# Calculated lattice parameter a and density of states near the Fermi level of crystals with the fcc structure

This table gives lattice parameter a and density of states near the Fermi level for 10 crystals with the fcc structure. The values are not measured. They were calculated with RPBE, using SIESTA.

```json
[
  {"crystal": "Ca", "a (Å)": 5.5324, "DOS within 0.2 eV of the Fermi level (states/eV per atom)": 1.2},
  {"crystal": "In", "a (Å)": 4.8909, "DOS within 0.2 eV of the Fermi level (states/eV per atom)": 0.5},
  {"crystal": "Au", "a (Å)": 4.1842, "DOS within 0.2 eV of the Fermi level (states/eV per atom)": 0.3},
  {"crystal": "Ti", "a (Å)": 4.1589, "DOS within 0.2 eV of the Fermi level (states/eV per atom)": 1.8},
  {"crystal": "Cu", "a (Å)": 3.6730, "DOS within 0.2 eV of the Fermi level (states/eV per atom)": 0.3},
  {"crystal": "Mg", "a (Å)": 4.5701, "DOS within 0.2 eV of the Fermi level (states/eV per atom)": 0.5},
  {"crystal": "Nb", "a (Å)": 4.2470, "DOS within 0.2 eV of the Fermi level (states/eV per atom)": 1.5},
  {"crystal": "Ir", "a (Å)": 3.8896, "DOS within 0.2 eV of the Fermi level (states/eV per atom)": 1.0},
  {"crystal": "Pt", "a (Å)": 3.9871, "DOS within 0.2 eV of the Fermi level (states/eV per atom)": 1.9},
  {"crystal": "Ni", "a (Å)": 3.5497, "DOS within 0.2 eV of the Fermi level (states/eV per atom)": 1.7}
]
```

The lattice parameter a is largest for Ca, at 5.5324 Å, and smallest for Ni, at 3.5497 Å. There is no clear trend linking the lattice parameter a to the density of states near the Fermi level in this set of crystals. The lattice parameter a of Au is 4.1842 Å and that of Ti is 4.1589 Å, almost the same. Their densities of states near the Fermi level, 0.3 states/eV per atom and 1.8 states/eV per atom, differ clearly.